For 15 crystals of three elements, we calculated the minimum direct gap, mean nearest-neighbour distance and formation energy with HSE06, using the unnamed code, and the results are collected in the table below. No calculation is needed for the mean atomic mass, which follows from the formula of each crystal.

```
crystal   structure  minimum direct gap (eV)  mean nearest-neighbour distance (Å)  formation energy (eV/atom)  mean atomic mass (u)
CaTiF6        Fm-3m                      7.1                                 1.91                       −3.83                  25.2
YTaO4        Cmc2_1                      5.5                                 1.99                       −3.33                  55.6
TiZnO3          R-3                      4.9                                 1.90                       −2.54                  32.2
Ba4MgO5        I4/m                      3.7                                 2.42                       −2.41                  65.4
Ba5SeS4        C2/m                      3.2                                 3.20                       −2.31                  89.4
Ba2SrS3        Immm                      3.4                                 3.10                       −2.31                  76.4
SrNiO2         Cmcm                      3.3                                 2.03                       −2.05                  44.6
BiVO4      I4_1/amd                      3.9                                 1.82                       −1.98                  54.0
SrCdO2       P4/mmm                      1.9                                 2.45                       −1.86                  58.0
SrPb3O4        I4mm                      3.3                                 2.31                       −1.41                  96.7
Zn3CdSe4         Cm                      2.0                                 2.49                       −0.83                  78.1
MgHgTe2       I-42d                      1.6                                 2.81                       −0.65                 120.0
InCuSe2       I-42d                      0.8                                 2.49                       −0.60                  84.1
ScIn3N4       P-43m                      2.1                                 2.12                       −0.37                  55.7
Sn5PbTe6       C2/m                      0.4                                 3.17                       −0.30                 130.5
```

- In general, the formation energy is lower where the minimum direct gap is larger, although the trend is not strict.
- Compare BiVO4 with Ba5SeS4. The minimum direct gap is larger for BiVO4 (3.9 eV against 3.2 eV), but the formation energy of BiVO4 is higher (−1.98 eV/atom against −2.31 eV/atom).
- The comparison of ScIn3N4 with SrCdO2 departs from the tendency as well, since ScIn3N4 has the larger minimum direct gap, 2.1 eV compared with 1.9 eV, while its formation energy is higher, at −0.37 eV/atom against −1.86 eV/atom.